# Computed maximum gap near the Fermi level and maximum atomic spin moment for point defects in crystals that contain bismuth

Calculated maximum gap near the Fermi level and maximum atomic spin moment (method HSE06@PBE, code GPAW) are tabulated for 6 point defects in crystals that contain bismuth. The structures used here come from an earlier relaxation with r2SCAN+D3(BJ).

```
crystal      crystal structure                              defect  max. gap near the Fermi level (eV)  max. spin moment of an atom (μB)
BiSBr                     Pnma  S-on-Br antisite, cell of 24 atoms                                 1.4                             0.376
Hg3Bi2S2Cl8               C2/m                            16.7% Pb                                 3.2                             0.158
BiBr3                     C2/m          Sn-doped, cell of 32 atoms                                 1.6                             0.213
BiSI                      Pnma        Bi vacancy, cell of 23 atoms                                 1.0                             0.120
BiSeI                     Pnma          Te-doped, cell of 24 atoms                                 1.0                             0.291
BiSCl                     Pnma                            12.5% Sb                                 1.0                             0.168
```

Maximum atomic spin moment and maximum gap near the Fermi level show no consistent trend with respect to each other here.